The table lists 10 crystals of space group Fm-3m that contain chlorine with their band gap, lattice parameter a and density, all calculated with PBE in SIESTA.

```
crystal     band gap (eV)   a (Å)  density (g/cm³)
ZrNbCl6              0.00   9.843             2.76
K2AuPCl6             0.00  10.266             3.19
Cs2AlInCl6           2.76  10.770             3.30
K2MoCl6              0.00   9.861             2.68
Na2LiScCl6           3.67   9.970             2.08
K2InAuCl6            0.00  10.571             3.39
Cs2NaLaCl6           4.73  11.118             3.10
K2TiCl6              2.01   9.836             2.36
LaCl3                2.44   7.164             4.43
Cs2MoCl6             0.00  10.468             3.33
```

The largest lattice parameter a in the set belongs to Cs2NaLaCl6 at 11.118 Å, the smallest to LaCl3 at 7.164 Å. Knowing the band gap of a crystal in this set says little about its lattice parameter a.

These calculations say nothing about whether each crystal can be made, and some of them exist only on paper.